**Films with (110) faces that contain platinum: surface energy, net spin moment per atom and work function**

We calculated the surface energy, net spin moment per atom and work function of 14 films with (110) faces that contain platinum with PBEsol, using Quantum ESPRESSO 7.5, and list them in the table.

| crystal | crystal structure | film | surface energy (J/m²) | net moment per atom (μB) | work function (eV) |
|---|---|---|---|---|---|
| MnPtAs(110) | half-Heusler | 8.4 Å | 1.28 | 1.3 | 4.61 |
| MnFe3NiPt(110) | P4mm | 5.4 Å | 2.82 | 2.3 | 4.78 |
| AlCo2Pt(110) | Pmmm | 6.4 Å | 1.80 | 0.8 | 4.99 |
| Ni2Pt(110) | I4/mmm | 5.6 Å | 2.47 | 0.7 | 5.33 |
| Fe2PdPt(110) | Pmmm | 4.3 Å | 2.01 | 1.8 | 4.96 |
| CoPt(110) | P4/mmm | 5.6 Å | 2.65 | 1.3 | 5.28 |
| CoNi2Pt3(110) | P4/mmm | 3.8 Å | 2.49 | 0.8 | 5.48 |
| NiPt(110) | P4/mmm | 5.7 Å | 2.48 | 0.6 | 5.43 |
| Fe2NiPt(110) | Pmmm | 6.4 Å | 2.23 | 1.7 | 5.13 |
| Mn2PdPt(110) | Pmmm | 8.9 Å | 1.62 | 2.2 | 4.71 |
| FeNiPt2(110) | Pmmm | 6.5 Å | 2.04 | 1.2 | 5.31 |
| MnFe2NiPt2(110) | P4/mmm | 7.6 Å | 2.30 | 1.9 | 4.83 |
| Fe3CoNiPt(110) | P4mm | 3.7 Å | 2.51 | 2.0 | 4.91 |
| FeNi2Pt(110) | Pmmm | 4.2 Å | 2.07 | 1.2 | 5.23 |

The net spin moment per atom ranges from 0.6 μB for NiPt(110) up to 2.3 μB for MnFe3NiPt(110). Crystals with a larger work function tend to have a smaller net spin moment per atom. Fe3CoNiPt(110) and MnPtAs(110) provide a counterexample. The work function of Fe3CoNiPt(110) is larger (4.91 eV against 4.61 eV), but the net spin moment per atom of Fe3CoNiPt(110) is larger (2.0 μB against 1.3 μB). The comparison of CoPt(110) and AlCo2Pt(110) gives one more exception, because CoPt(110) has the larger work function (5.28 eV against 4.99 eV) and still a net spin moment per atom that is larger, namely 1.3 μB for CoPt(110) compared with 0.8 μB for AlCo2Pt(110). For AlCo2Pt(110) and Fe2PdPt(110), the work functions nearly agree at 4.99 eV and 4.96 eV, while the net spin moments per atom, 0.8 μB and 1.8 μB, are clearly apart. Among the crystals, 4 contain manganese. Their net spin moment per atom averages 1.9 μB, while that of the others averages 1.2 μB.